What we had here were 8 point defects in crystals that contain niobium, and for each of them we calculated the gap between filled and empty levels, change in volume per atom, substitution energy and distance to the site's neighbours with PBEsol, using the unnamed plane-wave code.

| crystal | crystal structure | defect | gap between filled and empty levels (eV) | change in volume (%) | substitution energy (eV) | mean distance to neighbours (Å) |
|---|---|---|---|---|---|---|
| YNbGe2O8 | I-4 | Si-doped, cell of 24 atoms | 2.72 | -1.656 | -2.91 | 1.6789 |
| KNbO3 | Amm2 | Ta-doped, cell of 40 atoms | 1.96 | -0.244 | -0.66 | 2.0034 |
| TaNbN2 | Cmc2_1 | Hf-doped, cell of 32 atoms | 0.00 | 0.535 | -0.26 | 2.2525 |
| NbCu3S4 | P-43m | Ti-doped, cell of 32 atoms | 0.00 | -0.292 | -0.24 | 2.2649 |
| TaNbO5 | P1 | V-doped, cell of 42 atoms | 2.46 | -2.371 | 1.64 | 1.8181 |
| NbGaO4 | C2/m | S-doped, cell of 36 atoms | 2.54 | 3.054 | 4.03 | 2.2559 |
| LiNbO2 | P6_3/mmc | Se-doped, cell of 32 atoms | 1.50 | 6.204 | 5.09 | 2.3836 |
| Mg3Nb6O11 | P-3m1 | P-doped, cell of 40 atoms | 0.00 | 2.843 | 5.20 | 2.4211 |

Crystals whose distance to the site's neighbours was larger usually had a substitution energy that was higher as well, with some exceptions. Take Hf-doped TaNbN2 and V-doped TaNbO5. Hf-doped TaNbN2 had a larger distance to the site's neighbours (2.2525 Å vs. 1.8181 Å) but a lower substitution energy (-0.26 eV vs. 1.64 eV), which went against the trend. Each defect was neutral, and its energy counted atoms as exchanged with the pure elements.